Calculated values (PBE+D3(BJ), GPAW) of the densities of states near the Fermi level are listed for 11 crystals that contain aluminium. The geometries used here come from a relaxation with PBEsol. The mean atomic mass is not a calculated result. It follows from the formula.

```
crystal               DOS within 0.2 eV of the Fermi level (states/eV per atom)  mean atomic mass (u)
Ca2AlSb (Amm2)                                                              0.7                 57.22
Al2Sn (P6_222)                                                              0.5                 57.56
AlInBi2 (Amm2)                                                              0.4                139.94
Al2Cu (Pmmm)                                                                0.3                 39.17
AlGaSbN (Pmm2)                                                              0.3                 58.12
LiAl (P4/mmm)                                                               0.3                 16.96
AlB2Sb2P (I-4m2)                                                            0.2                 53.85
SrAl2Si2 (P-3m1)                                                            0.1                 39.55
AlGaBSb3 (P3m1)                                                             0.0                 78.80
AlIn2AsN2 (Imm2)                                                            0.0                 59.93
BeAlB (half-Heusler)                                                        0.0                 15.60
```

Mean atomic mass and density of states near the Fermi level appear unrelated in these data.